The table below lists the effective hole mass, effective electron mass and volume per atom of 10 crystals of space group P3m1, calculated with LDA in CP2K.

```
crystal     hole mass (mₑ)  electron mass (mₑ)  volume per atom (Å³)
InB2PN2               0.35                 0.3                  10.8
YAlBN3                0.83                 0.3                  10.8
ScAl2InN4             0.59                 0.3                  12.3
Si2Ge                 0.18                 0.3                  20.2
Zn3CdSeS3             0.31                 0.1                  20.8
CdZnS2                0.35                 0.1                  21.4
Zn2HgSeS2             0.17                 0.1                  21.7
Zn3HgSe2S2            0.22                 0.1                  21.7
MgCdHgS3              0.21                 0.1                  23.9
Pb4TeSeS2             0.38                 0.2                  34.1
```

We split the table into the 3 crystals that contain nitrogen and the rest. Their mean volumes per atom were 11.3 Å³ and 23.4 Å³. As a tendency, a larger effective electron mass went with a smaller volume per atom in this table. Comparing Pb4TeSeS2 with Zn3CdSeS3 gave an exception. Pb4TeSeS2 had a larger effective electron mass, 0.2 mₑ against 0.1 mₑ, and still a volume per atom that was larger, 34.1 Å³ against 20.8 Å³.